Listed here are 14 point defects in crystals that contain lead together with their change in volume per atom and distance to the site's neighbours, each obtained from an r2SCAN calculation in the unnamed plane-wave code.

| crystal | crystal structure | defect | change in volume (%) | mean distance to neighbours (Å) |
|---|---|---|---|---|
| WPb2O5 | C2/m | V-doped, cell of 32 atoms | -4.71 | 1.72 |
| SrTi2PbO6 | Pmm2 | Nb-doped, cell of 40 atoms | 0.52 | 2.00 |
| CaRuPb2O6 | R-3 | Bi-doped, cell of 30 atoms | 0.69 | 2.37 |
| Si3Ge5Pb2 | I-4m2 | 4% P | -0.09 | 2.53 |
| Si5Ge5Pb2 | P3m1 | Bi-doped, cell of 36 atoms | 0.67 | 2.62 |
| Rh3Pb2S2 | R-3m | Sb-doped, cell of 28 atoms | -0.45 | 2.71 |
| Pb7Se2S5 | P-1 | Al-doped, cell of 28 atoms | -0.69 | 2.76 |
| K2Ge2Pb2O7 | P-3 | Ba-doped, cell of 39 atoms | -1.50 | 2.77 |
| PbTe | rock salt | Rh-doped, cell of 32 atoms | -2.16 | 2.83 |
| PbS | rock salt | Ca-doped, cell of 54 atoms | -0.39 | 2.89 |
| Sn3PbTe4 | Cmmm | As-doped, cell of 32 atoms | -2.03 | 2.98 |
| Pb3Se2S | Immm | Ga-doped, cell of 30 atoms | -1.95 | 3.01 |
| SnPb4Te2S3 | Fmm2 | Br-doped, cell of 30 atoms | 2.08 | 3.26 |
| La5Pb3Cl | P6_3/mcm | Si-doped, cell of 36 atoms | -1.22 | 3.60 |

For the crystals listed, the change in volume per atom and the distance to the site's neighbours appear to be unrelated in any clear way. Among the 4 crystals that contain oxygen, the distance to the site's neighbours averages 2.21 Å, while the others average 2.92 Å. The distance to the site's neighbours is largest for Si-doped La5Pb3Cl and smallest for V-doped WPb2O5, with values of 3.60 Å and 1.72 Å.